**Crystals of the CsCl type: lattice parameter a and Fermi velocity**

Listed below are 11 crystals of the CsCl type with their lattice parameter a and Fermi velocity, as computed with PBEsol+U in VASP.

| crystal | a (Å) | mean Fermi velocity (×10⁵ m/s) |
|---|---|---|
| MnAl | 2.9141 | 2.63 |
| LiGd | 3.6942 | 3.46 |
| ThGd | 3.9548 | 3.47 |
| ThY | 3.9509 | 3.53 |
| ThLa | 3.9973 | 3.60 |
| GdCd | 3.7186 | 3.99 |
| ScAg | 3.3847 | 4.36 |
| ScAl | 3.3459 | 4.49 |
| GdAg | 3.6106 | 4.60 |
| GdCu | 3.4596 | 4.62 |
| LaAg | 3.7511 | 4.62 |

In this table the lattice parameter a and the Fermi velocity show no clear relation. The lattice parameter a is largest for ThLa, at 3.9973 Å, and smallest for MnAl, at 2.9141 Å.